### Table of electron affinity, band gap and mean nearest-neighbour distance for films with (100) faces

Below are 16 films with (100) faces with their electron affinity, band gap and mean nearest-neighbour distance. All values were calculated with r2SCAN using VASP 6.6.1.

\begin{tabular}{lrrrrr}
\hline
crystal & crystal structure & film & electron affinity (eV) & band gap (eV) & mean nearest-neighbour distance (Å) \\
\hline
Pb2SeS(100) & P4/nmm & 6.4 Å & 3.829 & 0.86 & 2.6986 \\
AlGa4Sb5(100) & Imm2 & 6.6 Å & 4.612 & 0.26 & 2.6528 \\
In5As4P(100) & I-4m2 & 8.6 Å & 3.969 & 1.21 & 2.5994 \\
Cd2SeS(100) & Pmn2\_1 & 6.3 Å & 3.981 & 2.01 & 2.5235 \\
ThSeO(100) & P4/nmm & 6.0 Å & 2.588 & 2.37 & 2.5212 \\
Ga2In3P5(100) & I-4m2 & 6.0 Å & 4.694 & 0.67 & 2.4464 \\
GaAlAs2(100) & Pmn2\_1 & 6.0 Å & 4.853 & 0.62 & 2.4389 \\
LaCuSeO(100) & P4/nmm & 4.0 Å & 2.633 & 1.41 & 2.3409 \\
CsAuO(100) & Cmcm & 11.6 Å & 1.289 & 1.60 & 2.3138 \\
Al2PN(100) & P-4m2 & 12.4 Å & 4.016 & 0.97 & 2.0391 \\
ZrHfO4(100) & Cmmm & 13.7 Å & 3.546 & 4.15 & 2.0147 \\
HfO2(100) & Pca2\_1 & 10.4 Å & 2.755 & 4.67 & 1.9950 \\
GeSnO4(100) & P-42\_1m & 6.9 Å & 6.018 & 2.36 & 1.8845 \\
GaAlN2(100) & Pca2\_1 & 8.2 Å & 3.311 & 2.52 & 1.8345 \\
SnSiO4(100) & P-42\_1m & 9.1 Å & 5.046 & 2.67 & 1.7513 \\
NaBF4(100) & Cmcm & 6.8 Å & 0.951 & 8.98 & 1.5468 \\
\hline
\end{tabular}

Mean nearest-neighbour distance and band gap tend to move in opposite directions in this table. The tendency fails for ThSeO(100) and Al2PN(100). Although ThSeO(100) has the larger mean nearest-neighbour distance (2.5212 Å against 2.0391 Å), its band gap is larger (2.37 eV against 0.97 eV).

In5As4P(100) and GaAlAs2(100) also break the trend. In5As4P(100) has the larger mean nearest-neighbour distance, 2.5994 Å against 2.4389 Å, yet its band gap is larger than that of GaAlAs2(100), 1.21 eV against 0.62 eV. The largest band gap in the table belongs to NaBF4(100) (8.98 eV), the smallest to AlGa4Sb5(100) (0.26 eV).